# Crystals that contain palladium: mean nearest-neighbour distance, density and formation energy

This table gives the mean nearest-neighbour distance, density and formation energy of 9 crystals that contain palladium. The figures were calculated, using PBE within VASP. The mean atomic mass is simply read off from the formula of each crystal, not obtained from the calculations.

```json
[
  {"crystal": "Au2PdPt12", "structure": "C2/m", "mean nearest-neighbour distance (Å)": 2.799, "mean atomic mass (u)": 189.42, "density (g/cm³)": 19.831, "formation energy (eV/atom)": 0.006},
  {"crystal": "CdPd", "structure": "CsCl type", "mean nearest-neighbour distance (Å)": 2.840, "mean atomic mass (u)": 109.41, "density (g/cm³)": 10.303, "formation energy (eV/atom)": -0.383},
  {"crystal": "Co2Pd", "structure": "P6_3/mmc", "mean nearest-neighbour distance (Å)": 2.457, "mean atomic mass (u)": 74.76, "density (g/cm³)": 9.677, "formation energy (eV/atom)": 0.203},
  {"crystal": "LaPd2Sn", "structure": "P4/mmm", "mean nearest-neighbour distance (Å)": 3.055, "mean atomic mass (u)": 117.61, "density (g/cm³)": 8.938, "formation energy (eV/atom)": -0.660},
  {"crystal": "CuPdSn2", "structure": "P3m1", "mean nearest-neighbour distance (Å)": 2.697, "mean atomic mass (u)": 101.85, "density (g/cm³)": 8.479, "formation energy (eV/atom)": -0.273},
  {"crystal": "PdSi", "structure": "Pnma", "mean nearest-neighbour distance (Å)": 2.460, "mean atomic mass (u)": 67.25, "density (g/cm³)": 7.424, "formation energy (eV/atom)": -0.535},
  {"crystal": "LaInPdO4", "structure": "I4mm", "mean nearest-neighbour distance (Å)": 2.170, "mean atomic mass (u)": 60.59, "density (g/cm³)": 7.274, "formation energy (eV/atom)": -1.732},
  {"crystal": "LaPd3Se4", "structure": "Pm-3n", "mean nearest-neighbour distance (Å)": 2.588, "mean atomic mass (u)": 96.76, "density (g/cm³)": 7.122, "formation energy (eV/atom)": -0.861},
  {"crystal": "PdN2", "structure": "I4_1/amd", "mean nearest-neighbour distance (Å)": 2.014, "mean atomic mass (u)": 44.81, "density (g/cm³)": 5.858, "formation energy (eV/atom)": 1.847}
]
```

As a general trend, a crystal with a higher mean atomic mass tends to have a larger mean nearest-neighbour distance too. Compare Au2PdPt12 with CdPd. The mean atomic mass is 189.42 u for Au2PdPt12 and 109.41 u for CdPd, so Au2PdPt12 has the higher mean atomic mass, but its mean nearest-neighbour distance is smaller: 2.799 Å against 2.840 Å.